This entry collects defect formation energy and density of states near the Fermi level of 8 point defects in crystals that contain palladium, each obtained with PBE in VASP.

| crystal | crystal structure | defect | defect formation energy (eV) | DOS within 0.4 eV of the Fermi level (states/eV per atom) |
|---|---|---|---|---|
| Ag3Pd | Cu3Au type | Ag vacancy, cell of 31 atoms | 1.116 | 0.296 |
| MnPd | P4/mmm | Mn vacancy, cell of 31 atoms | 1.030 | 0.503 |
| Au3Pd | Cu3Au type | N interstitial, cell of 33 atoms | 3.513 | 0.352 |
| HfPdBi | I4mm | Bi-on-Hf antisite, cell of 27 atoms | 1.088 | 0.587 |
| TiCoPd3Si10 | R3m | Si vacancy (site 5 of 10), cell of 44 atoms | 2.005 | 0.422 |
| PdPtSi | P-62m | Si vacancy (next to 6 Pd and 3 Pt), cell of 26 atoms | 2.779 | 0.361 |
| PdPtSiGe | Pmc2_1 | Pt-on-Pd antisite, cell of 32 atoms | −0.231 | 0.279 |
| Pd2Pt2Si3Ge | Pm | Si interstitial, cell of 33 atoms | 2.905 | 0.289 |

No clear link between density of states near the Fermi level and defect formation energy appears among these crystals. The 3 crystals that contain platinum have a mean density of states near the Fermi level of 0.310 states/eV per atom, the others one of 0.432 states/eV per atom. The Bi-on-Hf antisite in HfPdBi has the highest density of states near the Fermi level in the table (0.587 states/eV per atom), and the Pt-on-Pd antisite in PdPtSiGe has the lowest density of states near the Fermi level (0.279 states/eV per atom). The defects are neutral, and their energies are for atoms exchanged with the pure elements.